### Crystals that contain indium: calculated band gaps

We calculated the band gaps of 10 crystals that contain indium with PBE in GPAW 26.7.0. The results are collected in the table below. The crystal structures were relaxed beforehand with a different method, PBEsol. The column with the mean atomic mass was not calculated. It is obtained from the formula of each crystal.

```
crystal            mean atomic mass (u)  band gap (eV)
ScInSiGeO7 (P1)                      34           3.44
ScZnInO4 (R3m)                       41           1.88
MgIn2S4 (spinel)                     55           1.86
Ga4InAsP4 (I-4)                      59           1.37
Al2In2AsP3 (Amm2)                    56           1.29
AlGa2InP4 (Pm)                       51           1.26
LaIn2Pd (Cmmm)                      119           0.00
In3Sn (Cm)                          116           0.00
Ga2InSbAs2 (Imm2)                    88           0.00
InNi3 (I4/mmm)                       73           0.00
```

As a rule of thumb for this table, the higher the mean atomic mass, the smaller the band gap. Not every pair of crystals follows it. The tendency does not hold for Ga4InAsP4 and AlGa2InP4. For Ga4InAsP4, the mean atomic mass is 59 u and the band gap is 1.37 eV. For AlGa2InP4, they are 51 u and 1.26 eV. So Ga4InAsP4 has the higher mean atomic mass but the larger band gap.